# Table of mean nearest-neighbour distance, minimum direct gap and formation energy for crystals of two elements

The table lists mean nearest-neighbour distance, minimum direct gap and formation energy for 13 crystals of two elements. All values were calculated at the LDA level with VASP.

| crystal | mean nearest-neighbour distance (Å) | minimum direct gap (eV) | formation energy (eV/atom) |
|---|---|---|---|
| CdTe (wurtzite) | 2.781 | 0.7 | -0.3549 |
| Nb2O5 (Pmmn) | 1.863 | 2.6 | -3.0401 |
| CeO2 (I4_1/amd) | 2.209 | 1.7 | -3.5791 |
| SnO2 (I4_1/amd) | 2.047 | 2.1 | -1.9679 |
| In2Te3 (Cc) | 2.755 | 0.4 | -0.2462 |
| SiC (P4_2/mnm) | 1.853 | 2.8 | -0.1732 |
| Al2O3 (C2/m) | 1.780 | 5.1 | -3.4399 |
| PtAs2 (C2/c) | 2.410 | 0.5 | -0.3351 |
| MgS (P6_3mc) | 2.423 | 3.4 | -1.5192 |
| ZrO2 (rutile) | 2.083 | 3.6 | -3.7986 |
| ZrO2 (Pca2_1) | 2.059 | 4.0 | -3.8827 |
| Si11Ge (R3) | 2.341 | 0.9 | 0.0121 |
| SnS2 (CdI2 type) | 2.561 | 1.6 | -0.5311 |

The largest value of minimum direct gap belongs to Al2O3 (5.1 eV), the smallest to In2Te3 (0.4 eV). Mean nearest-neighbour distance and minimum direct gap tend to move in opposite directions across the table. One exception: mean nearest-neighbour distance is 2.423 Å for MgS and 2.209 Å for CeO2, while minimum direct gap is 3.4 eV for MgS and 1.7 eV for CeO2, so the minimum direct gap of MgS is larger despite its larger mean nearest-neighbour distance.